The Young's modulus and elastic constant C12 shown here were obtained from PET-OMAD-S calculations in UPET 0.3.1 for 14 crystals that contain strontium.

| crystal | structure | Young's modulus (GPa) | C12 (GPa) |
|---|---|---|---|
| SrAuO2 | P4/mmm | 117.6 | 149.59 |
| SrHfO3 | cubic perovskite | 248.8 | 74.99 |
| SrAg4SbAs | R3m | 35.3 | 60.60 |
| SrZn3Cu2 | P6/mmm | 91.1 | 45.37 |
| SrAl2P2 | P6_3/mmc | 109.7 | 37.73 |
| Sr2CdHg4Sn | R-3m | 25.6 | 34.46 |
| SrCu2O2 | I4_1/amd | 64.5 | 34.38 |
| SrZnCdAs2 | P3m1 | 72.3 | 34.22 |
| SrGa2P2 | P6_3/mmc | 108.0 | 32.48 |
| SrCl2 | fluorite | 38.4 | 19.53 |
| SrMg2 | P6_3/mmc | 32.3 | 16.99 |
| BaSrPI | R3m | 39.4 | 14.50 |
| Sr2Hg | I4/mmm | 33.4 | 11.78 |
| SrNiCl6 | R-3m | 24.8 | 10.71 |

At the top end, the Young's modulus of SrHfO3 was 248.8 GPa. At the bottom end was SrNiCl6, with a Young's modulus of 24.8 GPa. Crystals with a higher elastic constant C12 tended to have a higher Young's modulus as well. This did not hold for SrAg4SbAs and SrGa2P2. The elastic constant C12 of SrAg4SbAs was higher, 60.60 GPa against 32.48 GPa, yet its Young's modulus was lower, 35.3 GPa against 108.0 GPa. Another exception was Sr2CdHg4Sn compared with BaSrPI. With 34.46 GPa, Sr2CdHg4Sn had the higher elastic constant C12 (against 14.50 GPa for BaSrPI), yet we obtained a lower Young's modulus for Sr2CdHg4Sn, 25.6 GPa against 39.4 GPa. The mean Young's modulus was 143.6 GPa for the 3 crystals that contain oxygen and 55.5 GPa for the remaining ones.